# Transverse speed of sound, maximum zone-centre phonon frequency without LO shift, volume per atom and Poisson's ratio for a set of crystals that contain ruthenium

The table below lists the transverse speed of sound, maximum zone-centre phonon frequency without LO shift, volume per atom and Poisson's ratio of 10 crystals that contain ruthenium, as calculated with PET-MAD-S 1.6 in UPET.

```
crystal  structure  transverse speed of sound (km/s)  max. phonon at Γ, no LO shift (cm⁻¹)  volume per atom (Å³)  Poisson's ratio
HfRu     CsCl type                              2.51                                 156.5                  17.0            0.262
RuGe         P2_13                              2.58                                 289.1                  14.4            0.308
PtRhRu2       P4mm                              3.07                                 215.7                  14.0            0.270
ScRu     CsCl type                              2.71                                 207.1                  16.3            0.314
HfRu2N3      P-3m1                              3.41                                 747.5                  10.2            0.299
YHfRu2      P4/mmm                              2.37                                 210.2                  18.3            0.315
RuMoN2        Pnnm                              3.65                                 600.4                   9.9            0.310
Li2AlRu      F-43m                              2.95                                 445.1                  13.3            0.308
TiRu3         Immm                              3.08                                 278.5                  14.1            0.316
Zr2RuB    P6_3/mmc                              2.89                                 562.2                  16.6            0.307
```

- Crystals with a higher transverse speed of sound tend, on the whole, to have a smaller volume per atom.
- TiRu3 departs from this trend. Its transverse speed of sound is higher than that of Li2AlRu (3.08 km/s against 2.95 km/s), yet its volume per atom is larger (14.1 Å³ against 13.3 Å³).
- The comparison of Zr2RuB with RuGe likewise departs from the trend. Here Zr2RuB exhibits the higher transverse speed of sound (2.89 km/s versus 2.58 km/s), yet its volume per atom of 16.6 Å³ is larger than the 14.4 Å³ found for RuGe.
- The transverse speed of sound ranges from 2.37 km/s for YHfRu2 to 3.65 km/s for RuMoN2.